### A table of band gap and electron affinity for single layers

All values in the table are calculated results: the band gap and electron affinity of 9 single layers, obtained with LDA in VASP. The structures we used were relaxed beforehand with a different method, rVV10.

| crystal | band gap (eV) | electron affinity (eV) |
|---|---|---|
| GeSnSb4Se8 | 0.354 | 5.23 |
| HfIn2Se3 | 0.438 | 3.92 |
| PbAs2Te2Se2 | 0.552 | 4.77 |
| SnSb2Te4 | 0.606 | 4.64 |
| Sb2Se3 | 0.683 | 4.86 |
| Ge2BrN | 1.057 | 4.69 |
| MoSe2 | 1.393 | 4.21 |
| SnS | 1.405 | 3.48 |
| PbO | 2.489 | 2.35 |

Looking at the electron affinity, the two ends are GeSnSb4Se8 (5.23 eV) and PbO (2.35 eV). When we compare the band gap with the electron affinity, we see that a larger band gap usually comes with a smaller electron affinity. One case that goes against this is Sb2Se3 compared with HfIn2Se3. With a band gap of 0.683 eV against 0.438 eV, Sb2Se3 has the larger band gap, but its electron affinity of 4.86 eV is larger than the 3.92 eV of HfIn2Se3.